**Films that contain bromine: electron affinity and ionisation energy**

I ran 12 films that contain bromine through GPAW 26.7.0 at the PBEsol level. The table gives their electron affinity and ionisation energy.

| crystal | crystal structure | film | electron affinity (eV) | ionisation energy (eV) |
|---|---|---|---|---|
| Ag3IBr2(110) | I4/mmm | 5.8 Å | 4.203 | 5.50 |
| KTlBr2(11-20) | P-3m1 | 6.8 Å | 2.553 | 5.40 |
| Mg2BrCl3(11-20) | P-6m2 | 6.5 Å | 3.597 | 6.68 |
| Ag2BrCl(11-20) | R-3m | 3.9 Å | 4.372 | 6.01 |
| KBrO4(001) | I4_1/a | 9.8 Å | 4.425 | 7.61 |
| Cs2SnBr6(111) | Fm-3m | 18.7 Å | 4.810 | 6.24 |
| RbBr(110) | CsCl type | 14.4 Å | 1.548 | 5.26 |
| Li4BrCl3(010) | C2/m | 3.6 Å | 1.843 | 6.80 |
| Sc2BiSeBrO3(101) | – | 7 Å, Se at the surface | 3.675 | 6.24 |
| Rb2CuBr2Cl2(100) | Cmce | 8.1 Å | 4.591 | 4.78 |
| Cs2Ga2Br3Cl3(110) | Fmm2 | 11.3 Å | 4.686 | 5.52 |
| Si3Br(0001) | – | 10 Å, H-capped, Br at the surface | 4.534 | 5.09 |

The electron affinity ranges from 1.548 eV for RbBr(110) to 4.810 eV for Cs2SnBr6(111). Electron affinity and ionisation energy don't seem related here. Neither one tells you much about the other. The electron affinity is almost equal for Ag2BrCl(11-20) (4.372 eV) and KBrO4(001) (4.425 eV). The ionisation energy is not. It is 6.01 eV for Ag2BrCl(11-20) and 7.61 eV for KBrO4(001).